**Computed bulk modulus, longitudinal speed of sound and minimum direct gap in crystals that contain silicon**

For this exercise I calculated the bulk modulus, longitudinal speed of sound and minimum direct gap of 8 crystals that contain silicon with PBE, running VASP 6.6.1, and collected the results in the table below.

| crystal | bulk modulus (GPa) | longitudinal speed of sound (km/s) | minimum direct gap (eV) |
|---|---|---|---|
| Si9Pb (I-4) | 78 | 6.56 | 1.035 |
| Si5Ge3 (P-43m) | 78 | 6.70 | 0.526 |
| Si9Sn (I-4) | 81 | 7.41 | 1.197 |
| Cd4SiSnO8 (F-43m) | 131 | 5.28 | 0.429 |
| ScInSi2O7 (C2) | 154 | 7.70 | 3.477 |
| SiC (Imm2) | 183 | 11.11 | 1.617 |
| SiSn3O8 (R-3) | 212 | 7.24 | 1.060 |
| Si3N4 (I-43d) | 252 | 11.50 | 4.213 |

I see a tendency for longitudinal speed of sound and minimum direct gap to go up together, with some exceptions. There are exceptions, such as Si5Ge3 and Si9Pb: Si5Ge3 has the higher longitudinal speed of sound (6.70 km/s against 6.56 km/s), yet its minimum direct gap is smaller (0.526 eV against 1.035 eV). Of all entries, Si3N4 has the highest longitudinal speed of sound, at 11.50 km/s, and Cd4SiSnO8 the lowest, at 5.28 km/s.